Defect formation energy and maximum shift of a host atom across a set of carbon interstitials

This update covers 9 carbon interstitials, with the defect formation energy and maximum shift of a host atom of each calculated with MACE-MPA-0 in MACE 0.3.16.

```json
[
  {"crystal": "AgO", "crystal structure": "P4_2/mmc", "defect": "C interstitial, cell of 33 atoms", "defect formation energy (eV)": 0.079, "max. shift of a host atom (Å)": 1.311},
  {"crystal": "Ni3Pt", "crystal structure": "Cu3Au type", "defect": "C interstitial, cell of 33 atoms", "defect formation energy (eV)": 0.606, "max. shift of a host atom (Å)": 0.059},
  {"crystal": "Ti3Co3SiGe2", "crystal structure": "P-6", "defect": "C interstitial, cell of 28 atoms", "defect formation energy (eV)": 0.797, "max. shift of a host atom (Å)": 0.482},
  {"crystal": "TiSiC2", "crystal structure": "R3m", "defect": "C interstitial, cell of 29 atoms", "defect formation energy (eV)": 1.146, "max. shift of a host atom (Å)": 1.174},
  {"crystal": "ThZn4", "crystal structure": "I4/mmm", "defect": "C interstitial, −1.5% biaxial strain in the (001) plane, cell of 26 atoms", "defect formation energy (eV)": 1.420, "max. shift of a host atom (Å)": 0.209},
  {"crystal": "Os", "crystal structure": "hcp", "defect": "C interstitial, cell of 37 atoms", "defect formation energy (eV)": 2.925, "max. shift of a host atom (Å)": 0.070},
  {"crystal": "Be12Pt", "crystal structure": "I4/mmm", "defect": "C interstitial, cell of 53 atoms", "defect formation energy (eV)": 2.944, "max. shift of a host atom (Å)": 0.475},
  {"crystal": "NiPdP", "crystal structure": "P-62m", "defect": "C interstitial, cell of 28 atoms", "defect formation energy (eV)": 3.550, "max. shift of a host atom (Å)": 0.619},
  {"crystal": "Ag", "crystal structure": "fcc", "defect": "C interstitial, cell of 28 atoms", "defect formation energy (eV)": 3.996, "max. shift of a host atom (Å)": 0.104}
]
```

Across these crystals, the defect formation energy does not follow the maximum shift of a host atom in any obvious direction. The maximum shift of a host atom ranges from 0.059 Å for the C interstitial in Ni3Pt up to 1.311 Å for the C interstitial in AgO. With a maximum shift of a host atom of 0.482 Å for the C interstitial in Ti3Co3SiGe2 and 0.475 Å for the C interstitial in Be12Pt, the two are close, yet the defect formation energy is 0.797 eV for the C interstitial in Ti3Co3SiGe2 and 2.944 eV for the C interstitial in Be12Pt.

We treat the defects as neutral, with energies given for exchange of atoms with the pure elements.